Calculations with PBEsol in VASP 6.6.1 provide the volume per atom, band gap and bulk modulus of the 12 crystals of space group I-42m compiled below.

```
crystal     volume per atom (Å³)  band gap (eV)  bulk modulus (GPa)
Rb3TaO8                    16.55          3.168                  32
Rb3NbO8                    16.50          2.827                  32
InAgHg2Te4                 33.80          0.000                  43
In4GeP2Te                  28.61          0.000                  53
In4SbAsP2                  28.25          0.000                  56
Mg2ZnHgS4                  22.28          1.692                  63
Li3NbO4                    11.31          5.311                  64
GaInAg2S4                  22.31          0.331                  68
NbCu3Se4                   21.23          0.155                  76
Si7C                       17.07          0.246                 114
CaZn3O4                    12.96          1.451                 125
SiGe2C5                     9.74          1.078                 235
```

For the majority of entries, a larger band gap is accompanied by a smaller volume per atom. Comparing Rb3TaO8 with SiGe2C5 gives a counterexample. The band gap of Rb3TaO8 (3.168 eV) exceeds that of SiGe2C5 (1.078 eV), while the volume per atom of Rb3TaO8 (16.55 Å³) is larger than that of SiGe2C5 (9.74 Å³). The mean band gap is 3.189 eV among the 4 crystals that contain oxygen and 0.438 eV among the remainder. Band gaps calculated with PBEsol are usually smaller than measured ones.